The table below lists bulk modulus and elastic constant C33 for 10 crystals that contain oxygen, all calculated with SevenNet-l3i5 in SevenNet 0.13.0.

\begin{tabular}{lrrr}
\hline
crystal & structure & bulk modulus (GPa) & C33 (GPa) \\
\hline
Sr2Ni2O5 & P4/mmm & 93.3 & 147.63 \\
In2CdSiO6 & R-3 & 143.0 & 223.39 \\
Gd8SeS3O8 & P-3m1 & 106.5 & 164.69 \\
Lu3GaO6 & R3 & 156.2 & 199.42 \\
GaIrO4 & I4\_1md & 212.7 & 419.35 \\
SrMg2CO & P3m1 & 62.1 & 100.33 \\
ScGaBi2O6 & R3 & 102.0 & 141.76 \\
Mg3Al2O6 & R3m & 155.3 & 276.27 \\
InAgO2 & R-3m & 110.9 & 275.31 \\
Ba2HfVO6 & P4/mmm & 152.1 & 298.14 \\
\hline
\end{tabular}

As a rule, crystals with a higher bulk modulus here also have a higher elastic constant C33, though not every pair follows it. Look at Lu3GaO6 and InAgO2 to see that the rule is not strict: Lu3GaO6 has a higher bulk modulus (156.2 GPa against 110.9 GPa), but a lower elastic constant C33 (199.42 GPa against 275.31 GPa).

The bulk modulus runs from 62.1 GPa for SrMg2CO up to 212.7 GPa for GaIrO4. The 3 crystals that contain gallium have a mean bulk modulus of 157.0 GPa, and the others one of 117.6 GPa.